### Ionisation energy, minimum direct gap and electron affinity of films with (010) faces

GPAW calculations with HSE06@PBE gave the ionisation energy, minimum direct gap and electron affinity of the 8 films with (010) faces in the table. Geometries come from an earlier relaxation with r2SCAN.

```
crystal	crystal structure	film	ionisation energy (eV)	minimum direct gap (eV)	electron affinity (eV)
Li3Al2GaO6(010)	C2/m	12.8 Å	7.291	5.2	2.12
MgZnO2(010)	Pmc2_1	16.8 Å	6.512	3.5	3.04
Mg3ZnCd2Te6(010)	Cm	6.8 Å	5.859	2.6	3.25
Si4GeSn(010)	Imm2	18.0 Å, H-capped	4.380	1.0	3.45
BeCd4Te3Se2(010)	Cm	6.5 Å	5.965	2.3	3.63
Cd5Se2S3(010)	Cm	6.3 Å	6.382	2.5	3.91
AlGa2As3(010)	Imm2	18.1 Å	5.446	1.9	3.94
Al2GaAsP2(010)	Imm2	5.9 Å	5.890	1.3	4.80
```

The ionisation energy is highest for Li3Al2GaO6(010) (7.291 eV) and lowest for Si4GeSn(010) (4.380 eV). Sorting by minimum direct gap roughly sorts by ionisation energy as well, with higher ionisation energies mostly among crystals of larger minimum direct gap. Not every pair fits. Although the minimum direct gap of Mg3ZnCd2Te6(010) is larger than that of BeCd4Te3Se2(010) (2.6 eV, 2.3 eV), its ionisation energy, 5.859 eV, is lower than the 5.965 eV of BeCd4Te3Se2(010).